### Crystals of space group C2/c: volume per atom and density

Listed below are 8 crystals of space group C2/c with their volume per atom and density, as computed with r2SCAN+D3(BJ) in the unnamed plane-wave code. The mean atomic mass is determined by the formula and requires no calculation.

| crystal | mean atomic mass (u) | volume per atom (Å³) | density (g/cm³) |
|---|---|---|---|
| CF4 | 18 | 12.64 | 2.3 |
| SiF4 | 21 | 13.57 | 2.5 |
| HgO | 108 | 16.29 | 11.0 |
| CCl4 | 31 | 24.95 | 2.0 |
| BaTiS4 | 52 | 27.38 | 3.2 |
| CBr4 | 66 | 29.79 | 3.7 |
| BaSe2 | 98 | 33.01 | 5.0 |
| CI4 | 104 | 38.54 | 4.5 |

The density ranges from 2.0 g/cm³ for CCl4 to 11.0 g/cm³ for HgO. Crystals with a higher density generally have a higher mean atomic mass as well.

Contrary to this tendency, the mean atomic mass of CF4 (18 u) is lower than that of CCl4 (31 u), even though the density of CF4 (2.3 g/cm³) is higher than that of CCl4 (2.0 g/cm³). Although its atoms are heavier, CCl4 is the less dense of the two because they occupy more space, with a volume per atom of 24.95 Å³ against 12.64 Å³ for CF4.